The table below lists the elastic constant C12, formation energy and elastic constant C13 of 14 crystals of space group P-6m2. I calculated all values with PET-OMat-S in UPET.

| crystal | C12 (GPa) | formation energy (eV/atom) | C13 (GPa) |
|---|---|---|---|
| Tl3BrCl2 | 15 | -1.09 | 13.96 |
| ZrTa2N3 | 155 | -1.07 | 227.59 |
| In3BrCl2 | 15 | -0.88 | 15.76 |
| Ti4AlInC2 | 74 | -0.72 | 50.93 |
| TaVC2 | 266 | -0.38 | 87.64 |
| TaNi6Si3Ge3 | 117 | -0.32 | 111.38 |
| Ni2SeS | 107 | -0.24 | 95.60 |
| LaNiAg | 96 | -0.22 | 49.83 |
| Sr2Zn5Cd5 | 32 | -0.17 | 35.08 |
| TaNbCo12Mo2 | 173 | -0.14 | 122.17 |
| Fe6Si2GeSn3 | 81 | -0.06 | 58.12 |
| InCu2Sn | 71 | -0.01 | 51.80 |
| LaY2 | 18 | 0.03 | 21.79 |
| Fe3Pd | 78 | 0.10 | 67.87 |

Among the 4 crystals that contain tantalum, the elastic constant C12 averages 178 GPa. The remaining crystals average 59 GPa. As a rule, where the elastic constant C13 is higher, the elastic constant C12 is higher too. Compare ZrTa2N3 with TaVC2: with elastic constant C13 values of 227.59 GPa and 87.64 GPa, the elastic constant C13 of ZrTa2N3 is higher. Its elastic constant C12, however, is lower, at 155 GPa against 266 GPa. Calculations of this kind do not tell us whether all of these crystals can be made, and some of them exist only on paper.